**Table of maximum shift of a host atom, defect formation energy and density of states near the Fermi level for point defects in crystals that contain tin**

For 11 point defects in crystals that contain tin, we calculated the maximum shift of a host atom, defect formation energy and density of states near the Fermi level with r2SCAN in VASP, and the results are gathered in the table below.

```
crystal,crystal structure,defect,max. shift of a host atom (Å),defect formation energy (eV),DOS within 0.4 eV of the Fermi level (states/eV per atom)
Ge3Sn,R3m,"H interstitial, cell of 29 atoms",0.46,1.2,0.1
Si7Ge3Sn2,P3m1,"Ge vacancy (site 1 of 3), cell of 35 atoms",0.60,3.4,0.1
Si4GeSn2C5,P3m1,"Sn vacancy (site 2 of 2), cell of 35 atoms",0.56,3.6,0.2
GeSn,P-3m1,"Ge vacancy (next to 1 Ge and 3 Sn), cell of 31 atoms",0.57,1.8,0.2
Si4GeSn3,P-43m,"Si vacancy, cell of 31 atoms",0.29,2.0,0.2
Ag2AuSn,P4/mmm,"Sn-on-Au antisite, cell of 32 atoms",0.11,0.8,0.3
MgCu4Sn,F-43m,"Mg-on-Sn antisite, cell of 24 atoms",0.04,0.1,0.3
TiFe2Sn,Heusler,"Sn-on-Ti antisite, cell of 32 atoms",0.04,2.8,0.3
MnAuSn,half-Heusler,"Au vacancy, cell of 23 atoms",0.17,1.9,0.3
SnSb,rock salt,"Sb-on-Sn antisite, cell of 32 atoms",0.01,0.1,0.4
Co3Sn2S2,R-3m,"Sn vacancy (6-fold site), cell of 27 atoms",0.16,2.1,0.4
```

There is a general tendency for the density of states near the Fermi level to be lower in crystals whose maximum shift of a host atom is larger. An exception appears with the Sn vacancy in Co3Sn2S2 and the Mg-on-Sn antisite in MgCu4Sn. The density of states near the Fermi level of the Sn vacancy in Co3Sn2S2 is higher (0.4 states/eV per atom, against 0.3 states/eV per atom for the Mg-on-Sn antisite in MgCu4Sn), even though the Sn vacancy in Co3Sn2S2 has the larger maximum shift of a host atom (0.16 Å, against 0.04 Å). The 5 crystals that contain germanium have a mean maximum shift of a host atom of 0.50 Å, while the others have a mean of 0.09 Å. For the maximum shift of a host atom, the two extremes are the Ge vacancy in Si7Ge3Sn2, at 0.60 Å, and the Sb-on-Sn antisite in SnSb, at 0.01 Å.

Here the defects carry no charge, and any atom added or removed is exchanged with its pure element.